Computed values for sheets that contain chlorine: minimum direct gap and electron affinity

The table covers 8 sheets that contain chlorine. Its columns give the minimum direct gap and electron affinity, as calculated with LDA in GPAW. All structures were first relaxed with r2SCAN+D3(BJ). The values were then calculated on these structures.

```json
[
  {"crystal": "BeCl2", "form": "3 layers", "minimum direct gap (eV)": 6.45, "electron affinity (eV)": 1.71},
  {"crystal": "AlClO", "form": "2 layers", "minimum direct gap (eV)": 5.97, "electron affinity (eV)": 2.26},
  {"crystal": "AlCl3", "form": "2 layers", "minimum direct gap (eV)": 5.38, "electron affinity (eV)": 2.32},
  {"crystal": "YCl3", "form": "single layer", "minimum direct gap (eV)": 4.75, "electron affinity (eV)": 3.68},
  {"crystal": "MgCl2", "form": "single layer", "minimum direct gap (eV)": 4.45, "electron affinity (eV)": 3.40},
  {"crystal": "ScAlCl6", "form": "single layer", "minimum direct gap (eV)": 3.69, "electron affinity (eV)": 4.49},
  {"crystal": "CdCl2", "form": "2 layers", "minimum direct gap (eV)": 3.62, "electron affinity (eV)": 4.60},
  {"crystal": "Cd3Br4Cl2", "form": "2 layers", "minimum direct gap (eV)": 3.15, "electron affinity (eV)": 4.45}
]
```

Most crystals with a larger electron affinity show a smaller minimum direct gap. YCl3 goes against this tendency when set beside MgCl2. Its electron affinity is larger (3.68 eV against 3.40 eV). Its minimum direct gap is larger (4.75 eV against 4.45 eV). The minimum direct gap ranges from 3.15 eV for Cd3Br4Cl2 to 6.45 eV for BeCl2.